**Table of density of states at the Fermi level and Fermi velocity for crystals of three elements**

The 8 crystals of three elements in this table are compared by density of states at the Fermi level and Fermi velocity. The calculations used LDA and were run in FLEUR. The mean atomic mass is obtained from the formula alone and is not an outcome of the calculations.

| crystal | DOS at the Fermi level (states/eV per atom) | mean Fermi velocity (×10⁵ m/s) | mean atomic mass (u) |
|---|---|---|---|
| NiIrSi (half-Heusler) | 0.75 | 3.83 | 93.00 |
| NiPdSi (half-Heusler) | 0.56 | 7.20 | 64.40 |
| ZnPtSi2 (P-3m1) | 0.42 | 7.64 | 79.16 |
| ZnPtSb2 (P-3m1) | 0.40 | 6.15 | 126.00 |
| ZnPtGe2 (P-3m1) | 0.42 | 7.80 | 101.43 |
| ZnPtSn2 (P-3m1) | 0.37 | 9.53 | 124.47 |
| Ga2CoRu (P4/mmm) | 0.51 | 3.87 | 74.86 |
| CoNiSi (half-Heusler) | 1.34 | 2.24 | 48.57 |

The density of states at the Fermi level ranges from 0.37 states/eV per atom for ZnPtSn2 to 1.34 states/eV per atom for CoNiSi. With some exceptions, the crystals with higher mean atomic masses are those with lower densities of states at the Fermi level. The tendency does not hold for NiIrSi and Ga2CoRu. The mean atomic mass of NiIrSi, 93.00 u, is higher than that of Ga2CoRu, 74.86 u, but its density of states at the Fermi level, 0.75 states/eV per atom, is higher than the 0.51 states/eV per atom of Ga2CoRu. Among the 3 crystals that contain nickel, the density of states at the Fermi level averages 0.88 states/eV per atom, and among the others it averages 0.42 states/eV per atom.